Calculated band gap and ionisation energy of single layers that contain selenium

The calculations covered 6 single layers that contain selenium. They were done in GPAW 26.7.0 with LDA. The table records the band gap and ionisation energy for each. We did not relax the structures here. That had been done earlier with rev-vdW-DF2.

```
crystal,band gap (eV),ionisation energy (eV)
PtSe2,1.251,5.9
SnAsSe3,0.606,5.3
PtSeS,1.401,6.1
CrAgP2Se6,0.841,5.6
Sn2TeSe,0.406,4.2
WSe2,1.613,5.4
```

- Ionisation energy and band gap tended to rise together. A higher ionisation energy usually came with a larger band gap.
- The tendency failed for PtSe2 and WSe2. PtSe2 had a higher ionisation energy (5.9 eV against 5.4 eV). But its band gap of 1.251 eV was smaller than the 1.613 eV of WSe2.
- PtSeS had the highest ionisation energy in the table, 6.1 eV. Sn2TeSe had the lowest, 4.2 eV.